## Change in volume per atom and distance to the site's neighbours of gallium-doped crystals

The table lists the change in volume per atom and distance to the site's neighbours of 16 gallium-doped crystals, calculated with PBEsol in VASP 6.6.1.

```
crystal	crystal structure	defect	change in volume (%)	mean distance to neighbours (Å)
Al2Fe	I4/mmm	Ga-doped, cell of 27 atoms	0.039	2.7135
ScAlN2	C2/m	Ga-doped, +1% biaxial strain in the (001) plane, cell of 32 atoms	0.326	2.1702
RbYCdN2	P-4m2	Ga-doped, cell of 30 atoms	0.608	2.0561
BN	zinc blende	Ga-doped, cell of 54 atoms	3.116	1.7842
ZnAg2SnTe4	I-4	Ga-doped, cell of 32 atoms	-1.683	2.6419
MgZn3SeS3	R3m	Ga-doped, cell of 32 atoms	1.363	2.4399
ZnO	zinc blende	Ga-doped, cell of 32 atoms	0.647	1.8836
InAlN2	I-42d	Ga-doped, cell of 40 atoms	0.442	1.9507
Cu2HgGeS4	I-42m	Ga-doped, cell of 32 atoms	-0.728	2.3358
Sc2Al	P6_3/mmc	Ga-doped, cell of 36 atoms	-0.364	3.0512
MgZnO2	C2/m	Ga-doped, cell of 36 atoms	1.402	2.0565
SiGeSn2	P3m1	Ga-doped, cell of 32 atoms	-1.602	2.5385
HfSiC2	R3m	Ga-doped, cell of 28 atoms	1.142	2.1288
ZnCuAgSiTe4	I-4	Ga-doped, cell of 32 atoms	0.248	2.6257
Sn	diamond	Ga-doped, cell of 32 atoms	-1.516	2.6505
AlSb	zinc blende	Ga-doped, cell of 54 atoms	-0.090	2.6572
```

At 3.116 %, the change in volume per atom of Ga-doped BN is the largest in the table. At -1.683 %, that of Ga-doped ZnAg2SnTe4 is the smallest. Crystals with a larger distance to the site's neighbours mostly have a smaller change in volume per atom. Ga-doped Al2Fe and Ga-doped SiGeSn2 run against this: Ga-doped Al2Fe has the larger distance to the site's neighbours (2.7135 Å against 2.5385 Å), yet its change in volume per atom is larger (0.039 % against -1.602 %). Likewise, Ga-doped MgZn3SeS3 combines a larger distance to the site's neighbours than Ga-doped InAlN2 (2.4399 Å against 1.9507 Å) with a larger change in volume per atom (1.363 % against 0.442 %). The mean change in volume per atom is -1.600 % among the 3 crystals that contain tin and 0.627 % among the rest. For Ga-doped ZnAg2SnTe4, distance to the site's neighbours 2.6419 Å and change in volume per atom -1.683 %, for Ga-doped ZnCuAgSiTe4, 2.6257 Å and 0.248 %: close in distance to the site's neighbours, clearly apart in change in volume per atom.